# Crystals of space group Pm: density, formation energy and volume per atom

Below are 11 crystals of space group Pm. For each one the table gives the density, formation energy and volume per atom, as calculated with r2SCAN in VASP 6.6.1.

| crystal | density (g/cm³) | formation energy (eV/atom) | volume per atom (Å³) |
|---|---|---|---|
| Bi2SbAs5Te6 | 6.61 | -0.0169 | 30.16 |
| Al2Ga2In2Sb5As | 5.11 | -0.2479 | 30.00 |
| B5Sb3As8 | 5.03 | 0.2095 | 21.01 |
| Al3InSbN3 | 4.47 | -0.6403 | 16.70 |
| Ni2Pd4Ge2Sn | 10.11 | -0.4199 | 14.73 |
| In2NiCu4Ag | 9.38 | 0.0153 | 14.39 |
| Ni6Pd2SiGe7 | 8.26 | -0.3203 | 13.84 |
| TaNb3P2N2 | 8.43 | -1.0593 | 13.53 |
| Mg2ZnCdO4 | 4.67 | -2.1487 | 12.89 |
| Co2NiPtSi4 | 8.04 | -0.5287 | 12.50 |
| ZrHfTiRuN4 | 9.20 | -1.4116 | 10.71 |

For volume per atom, the extremes are Bi2SbAs5Te6 (30.16 Å³), with the largest value, and ZrHfTiRuN4 (10.71 Å³), with the smallest value. On the whole, volume per atom and formation energy go together here: where the volume per atom is larger, the formation energy is usually higher too. Exceptions exist. For Al3InSbN3, the volume per atom is 16.70 Å³ and the formation energy -0.6403 eV/atom, for Ni6Pd2SiGe7 they are 13.84 Å³ and -0.3203 eV/atom, so the volume per atom of Al3InSbN3 is larger while its formation energy is lower. Another pair that does not follow the trend is Bi2SbAs5Te6 and B5Sb3As8. The larger volume per atom belongs to Bi2SbAs5Te6, 30.16 Å³ against 21.01 Å³, but Bi2SbAs5Te6 has the lower formation energy, -0.0169 eV/atom against 0.2095 eV/atom.